**Band gaps of crystals that contain oxygen**

SIESTA calculations with LDA give the band gaps of the 11 crystals that contain oxygen listed here. Before these calculations, each structure was relaxed with HSE06. The mean atomic mass requires no calculation beyond the formula.

\begin{tabular}{lrrr}
\hline
crystal & structure & band gap (eV) & mean atomic mass (u) \\
\hline
Ba2SO & P-3m1 & 2.04 & 81 \\
Ba2SO & Cc & 2.40 & 81 \\
Ca8Bi3SbO2 & Amm2 & 0.88 & 79 \\
Ca8Bi3AsO2 & Amm2 & 0.98 & 75 \\
Sn2Bi2O7 & Fd-3m & 2.67 & 70 \\
Ge2Bi2O7 & Fd-3m & 2.17 & 61 \\
Sr2HfTiO6 & I4/m & 2.62 & 50 \\
SrZrO3 & Imma & 3.46 & 45 \\
CoSnO3 & R-3 & 0.00 & 45 \\
ZrO2 & Pca2\_1 & 3.72 & 41 \\
CoAs2O6 & P-31m & 0.00 & 34 \\
\hline
\end{tabular}

Sn2Bi2O7 and Sr2HfTiO6 have nearly the same band gap (2.67 eV and 2.62 eV) but clearly different mean atomic masses (70 u and 50 u). No clear trend links the band gap to the mean atomic mass for these crystals.